### Calculated maximum zone-centre phonon frequency without LO shift, Debye temperature and elastic constant C44 of crystals of space group P3m1

This table gives maximum zone-centre phonon frequency without LO shift, Debye temperature and elastic constant C44 for 10 crystals of space group P3m1, all values calculated with WC in SIESTA.

```
crystal     max. phonon at Γ, no LO shift (cm⁻¹)  elastic Debye temperature (K)  C44 (GPa)
B2SbAs                                       662                          543.3       81.5
CuAsS2                                       358                          339.2       26.4
Al2SbAs                                      356                          317.3       25.8
Ga2SbAs                                      253                          275.3       26.6
Zn3CdSeS3                                    336                          266.2       16.8
AlGaBi2                                      288                          188.0       17.5
Mg2HgTe2Se                                   273                          164.4        9.6
MgHgSe2                                      275                          161.8       10.4
CdHgSeS                                      265                          155.5       10.6
MgHgTe2                                      252                          143.2        9.0
```

- The Debye temperature broadly follows the elastic constant C44: crystals whose elastic constant C44 is higher mostly have a higher Debye temperature.
- The tendency does not hold for CdHgSeS and Mg2HgTe2Se: the elastic constant C44 of CdHgSeS is higher (10.6 GPa against 9.6 GPa), while its Debye temperature is lower (155.5 K against 164.4 K).
- For the 3 crystals that contain antimony, the mean elastic constant C44 is 44.6 GPa, against 14.3 GPa for the others.